Calculated maximum atomic spin moment, surface energy and work function of films with (101) faces

This table gives calculated maximum atomic spin moment, surface energy and work function for 8 films with (101) faces. The method is PBEsol, and the calculations were done in SIESTA 5.4.2.

| crystal | crystal structure | film | max. spin moment of an atom (μB) | surface energy (J/m²) | work function (eV) |
|---|---|---|---|---|---|
| SrCo2As2(101) | I4/mmm | 7.4 Å | 0.0 | 1.163 | 3.847 |
| SrCo2P2(101) | I4/mmm | 7.1 Å | 0.0 | 1.453 | 3.930 |
| RbFe2As2(101) | I4/mmm | 3.6 Å | 2.2 | 1.021 | 3.969 |
| KFe2As2(101) | I4/mmm | 3.6 Å | 2.2 | 1.076 | 4.142 |
| Fe2B(101) | I4/mcm | 6.4 Å | 2.6 | 3.298 | 4.149 |
| CrSb2(101) | I4/mcm | 10.6 Å | 2.8 | 0.843 | 4.325 |
| CaCo2As2(101) | I4/mmm | 11.0 Å | 0.2 | 1.340 | 4.504 |
| FeNi(101) | P4/mmm | 12.1 Å | 2.8 | 2.867 | 4.757 |

Where the work function is larger, the maximum atomic spin moment is mostly larger too. Compare CaCo2As2(101) with Fe2B(101). With 4.504 eV against 4.149 eV, CaCo2As2(101) has the larger work function. Its maximum atomic spin moment, however, is smaller, at 0.2 μB against 2.6 μB. The mean maximum atomic spin moment is 0.1 μB for the 3 crystals that contain cobalt and 2.5 μB for all others.